For 14 crystals of space group R-3m, the table reports maximum zone-centre phonon frequency without LO shift, elastic constant C11 and lattice thermal conductivity at 300 K. All entries come from PET-MAD-S 1.6 calculations run in UPET.

| crystal | max. phonon at Γ, no LO shift (cm⁻¹) | C11 (GPa) | lattice thermal conductivity at 300 K (W/(m K)) |
|---|---|---|---|
| Al4GaN5 | 822 | 555.68 | 17 |
| GaAlN2 | 771 | 546.04 | 12 |
| HfGe5N8 | 876 | 463.33 | 12 |
| Ba2AuClO2 | 607 | 71.56 | 3 |
| Si3Ge3N8 | 913 | 614.37 | 46 |
| ZnSiN2 | 793 | 541.49 | 11 |
| Y2ScInN4 | 602 | 328.62 | 8 |
| ZnGeN2 | 674 | 444.27 | 6 |
| Ge3Sn3N8 | 828 | 388.57 | 29 |
| CsLaTe2 | 123 | 43.34 | 2 |
| Sc4GaN5 | 694 | 427.46 | 9 |
| Sr2PBr | 234 | 66.92 | 2 |
| ScAl2InN4 | 750 | 450.46 | 12 |
| ScGaN2 | 674 | 445.73 | 5 |

In general, a higher maximum zone-centre phonon frequency without LO shift goes with a higher lattice thermal conductivity at 300 K in this table. Consider HfGe5N8 and Al4GaN5. Although the maximum zone-centre phonon frequency without LO shift of HfGe5N8 is higher (876 cm⁻¹ against 822 cm⁻¹), its lattice thermal conductivity at 300 K is lower: 12 W/(m K) against 17 W/(m K). Also against the trend: ZnSiN2 has a higher maximum zone-centre phonon frequency without LO shift than ScAl2InN4 (793 cm⁻¹ vs. 750 cm⁻¹) but a lower lattice thermal conductivity at 300 K (11 W/(m K) vs. 12 W/(m K)). Mean lattice thermal conductivity at 300 K: 23 W/(m K) for the 4 crystals that contain germanium, 8 W/(m K) for the others.